## Computed surface energy and density of states near the Fermi level for films that contain platinum

The table lists the surface energy and density of states near the Fermi level of 12 films that contain platinum, which we calculate with PBE in GPAW 26.7.0.

```
crystal         crystal structure    film  surface energy (J/m²)  DOS within 0.2 eV of the Fermi level (states/eV per atom)
Pt4Ir(001)                   I4/m   5.9 Å                   2.03                                                       1.83
VNiPt(010)                   Imm2   9.1 Å                   2.73                                                       1.33
VPt4Mo(100)                  C2/m  12.6 Å                   2.29                                                       1.06
ScPt3(111)             Cu3Au type   6.9 Å                   1.75                                                       0.97
CoPtGe2(100)               Pmn2_1   5.4 Å                   1.41                                                       0.71
NiPtSi2(010)               Pmn2_1   5.4 Å                   1.72                                                       0.64
CoPtSeO(11-20)                R3m   9.4 Å                   0.46                                                       0.63
AgPt(11-20)               WC type   7.0 Å                   1.41                                                       0.58
Pt2Si(100)                 I4/mmm   7.9 Å                   1.51                                                       0.55
AlPt(110)               CsCl type  15.3 Å                   0.98                                                       0.38
Al3CuPt(11-20)               P3m1   8.5 Å                   1.17                                                       0.29
Pt2SiGe(100)                 Pmma   5.0 Å                   0.57                                                       0.17
```

The surface energy and the density of states near the Fermi level follow a common tendency, with a higher surface energy generally going with a higher density of states near the Fermi level. Compared with CoPtSeO(11-20), Al3CuPt(11-20) has a higher surface energy (1.17 J/m² against 0.46 J/m²) but a lower density of states near the Fermi level (0.29 states/eV per atom against 0.63 states/eV per atom), contrary to the trend.